**Calculated substitution energy and distance to the site's neighbours for lead-doped crystals**

We calculated the substitution energy and distance to the site's neighbours of 12 lead-doped crystals with r2SCAN in the unnamed code. The table gives the values.

| crystal | crystal structure | defect | substitution energy (eV) | mean distance to neighbours (Å) |
|---|---|---|---|---|
| Ba5Ga5Sn | P-6m2 | Pb-doped, cell of 44 atoms | 0.06 | 3.54 |
| Ta2Si | I4/mcm | Pb-doped, cell of 24 atoms | 3.94 | 3.07 |
| Nb3In | Pm-3n | Pb-doped, cell of 32 atoms | 0.34 | 2.99 |
| TiAl | P4/mmm | Pb-doped, cell of 32 atoms | 1.01 | 2.93 |
| ZnSe | wurtzite | Pb-doped, cell of 36 atoms | 1.62 | 2.86 |
| CaP | P-62m | Pb-doped, cell of 36 atoms | 2.58 | 2.59 |
| La2O3 | P-3m1 | Pb-doped, cell of 45 atoms | 7.17 | 2.59 |
| Bi2TeO2 | I4/mmm | Pb-doped, cell of 25 atoms | -0.19 | 2.51 |
| Zr5HfN6 | P-1 | Pb-doped, cell of 24 atoms | 6.78 | 2.48 |
| TaNbC2 | P-6m2 | Pb-doped, cell of 36 atoms | 6.39 | 2.36 |
| Sc3GaO6 | R-3 | Pb-doped, cell of 40 atoms | 8.35 | 2.29 |
| AlGaO3 | R3c | Pb-doped, cell of 40 atoms | 8.66 | 2.24 |

The highest substitution energy in the table was found for Pb-doped AlGaO3 (8.66 eV), the lowest substitution energy for Pb-doped Bi2TeO2 (-0.19 eV). Across the table, the substitution energy was generally lower for crystals whose distance to the site's neighbours was larger. Pb-doped Ta2Si did not follow this tendency. Its distance to the site's neighbours was larger than that of Pb-doped Bi2TeO2 (3.07 Å against 2.51 Å), yet its substitution energy was higher, at 3.94 eV against -0.19 eV.

The defect energies were for neutral defects, with atoms added or removed by exchange with the pure elements.